Table of pair interaction energy and density of states near the Fermi level for point defects in crystals that contain aluminium

Here you find 12 point defects in crystals that contain aluminium. For each of them, the pair interaction energy and density of states near the Fermi level were calculated with PBEsol in the unnamed code, and the table shows the results.

```
crystal   crystal structure                                       defect  pair interaction energy, negative for attraction (eV)  DOS within 0.4 eV of the Fermi level (states/eV per atom)
TiAl2              I4_1/amd   close pair of Ge dopants, cell of 24 atoms                                                  0.202                                                        0.5
NbAl6W               I4/mmm   close pair of Zn dopants, cell of 32 atoms                                                  0.152                                                        0.3
AlNi              CsCl type   close pair of Si dopants, cell of 32 atoms                                                  0.080                                                        0.3
TiAl                 P4/mmm   close pair of Ge dopants, cell of 32 atoms                                                  0.053                                                        0.8
AlRh              CsCl type     far pair of Co dopants, cell of 32 atoms                                                  0.025                                                        0.4
AlPd              CsCl type     far pair of Ga dopants, cell of 32 atoms                                                  0.016                                                        0.3
Ca2Al7Cu               Cmm2  middle pair of Sn dopants, cell of 30 atoms                                                  0.013                                                        0.3
Mn3Al10            P6_3/mmc  middle pair of Ga dopants, cell of 26 atoms                                                  0.003                                                        0.5
Al3Ni2                P-3m1     far pair of Cu dopants, cell of 45 atoms                                                 -0.004                                                        0.3
ThAl2           cubic Laves   close pair of Zn dopants, cell of 24 atoms                                                 -0.009                                                        0.8
TaAlCo2             Heusler  middle pair of Ir dopants, cell of 32 atoms                                                 -0.021                                                        0.6
AlB5Sb6                P3m1     far pair of Ge dopants, cell of 48 atoms                                                 -0.225                                                        0.2
```

Of all crystals in the table, TiAl2 (close pair of Ge dopants) has the highest pair interaction energy (0.202 eV), and AlB5Sb6 (far pair of Ge dopants) has the lowest pair interaction energy (-0.225 eV). The density of states near the Fermi level and the pair interaction energy vary here without any evident relation to each other.